We calculated maximum atomic spin moment and degree of spin polarisation near the Fermi level for 20 crystals of four elements with revPBE, running SIESTA. The values follow. The crystal structures were relaxed beforehand with PBE.

| crystal | structure | max. spin moment of an atom (μB) | degree of spin polarisation (%) |
|---|---|---|---|
| FeCo2NiB4 | Pm | 0.59 | 26.37 |
| Ba2CaOsO6 | Fm-3m | 1.11 | 80.51 |
| Sr2TiRuO6 | I4/m | 1.25 | 74.10 |
| Co2Ru4WMo | P-6m2 | 1.40 | 0.27 |
| K2RuBr3Cl3 | R3m | 1.44 | 99.99 |
| Mn2FeSnC | P4/mmm | 1.62 | 19.74 |
| CrMoCN | R3m | 1.69 | 6.46 |
| Mg2Mn6CN | P4/mmm | 2.13 | 34.24 |
| Ba2MnNiO6 | P4/mmm | 2.38 | 0.44 |
| Mn3Zn2Cr3C2 | P-4m2 | 2.47 | 0.57 |
| Ba2MnCoO6 | P4/mmm | 2.49 | 24.61 |
| Mn3Zn2Cr3C2 | P4mm | 2.52 | 16.96 |
| HfCr2AlN4 | P2/m | 2.55 | 49.33 |
| Mn6Co2CN | P4/mmm | 2.62 | 44.54 |
| AlFeNiRu | F-43m | 2.96 | 62.63 |
| La2TiFeO6 | P4/mmm | 3.08 | 44.86 |
| MnFeBi2O6 | R3 | 3.59 | 70.68 |
| MnIn2FeO6 | R3 | 3.64 | 70.53 |
| MnFeSb2O6 | R3 | 3.66 | 37.16 |
| Ba2MnHgS4 | P4/mmm | 3.90 | 71.65 |

At the ends of the maximum atomic spin moment range stand FeCo2NiB4, with 0.59 μB, and Ba2MnHgS4, with 3.90 μB. Maximum atomic spin moment and degree of spin polarisation near the Fermi level show no clear relation in this table. Averaged over the 11 crystals that contain manganese, the maximum atomic spin moment is 2.82 μB, against 1.79 μB for the rest.